### Results for crystals that contain hafnium: Fermi velocity and density

The table lists Fermi velocity and density for 8 crystals that contain hafnium, calculated with WC in SIESTA 5.4.2.

```
crystal	structure	mean Fermi velocity (×10⁵ m/s)	density (g/cm³)
HfSi	Cmmm	5.1	9.990
YZrHf2	Pmm2	2.8	9.455
HfN	rock salt	11.1	13.954
HfTiCN	P3m1	4.1	9.614
Hf2NiCu	Amm2	2.2	12.448
HfCu2	I4/mmm	2.7	11.678
HfMoCN	P3m1	4.0	11.511
HfNbCN	P-6m2	6.1	9.264
```

In this table, density and Fermi velocity appear unrelated. HfN has the highest density, at 13.954 g/cm³. HfNbCN has the lowest, at 9.264 g/cm³.